Calculations with PET-OMat-S in UPET were carried out for 12 point defects in crystals that contain palladium, and the resulting change in volume per atom and distance to the site's neighbours are tabulated below.

```
crystal       crystal structure                                                                defect  change in volume (%)  mean distance to neighbours (Å)
Na2PdC2                   P-3m1                                            Ag-doped, cell of 30 atoms                 0.505                             2.02
Ti5NiPd2Si8                  Pm                                                                10% Ta                 0.301                             2.64
Fe3Ni4Pd3Pt2               P2/m                                                              12.5% Cu                 0.457                             2.66
Cu3Pd                Cu3Au type                                                              8.33% Au                 3.015                             2.69
PdPtSiGe                     Pm                                                              12.5% Ga                -0.177                             2.70
PdSi                       Pnma                                            Au-doped, cell of 32 atoms                 1.015                             2.74
NiPdPt2Si4                   Pm                                                                25% Au                 1.590                             2.74
PdPt3Si4                 Pmc2_1                                                              16.7% Ga                 1.686                             2.74
Pd2Pt                     P-3m1                                            Co-doped, cell of 24 atoms                -0.946                             2.75
PdBi                  NiAs type                                                                25% Sb                -2.327                             2.82
Ga5Pd                    I4/mcm                                            In-doped, cell of 24 atoms                 5.160                             2.89
K2PdCl4                  P4/mmm  Sr-doped, +0.75% biaxial strain in the (001) plane, cell of 28 atoms                -1.224                             3.08
```

Sorting by the distance to the site's neighbours does not bring the change in volume per atom into any recognisable order. The distance to the site's neighbours of Cu3Pd with 8.33% Au (2.69 Å) is close to that of PdPtSiGe with 12.5% Ga (2.70 Å), while the change in volume per atom differs markedly: 3.015 % against -0.177 %.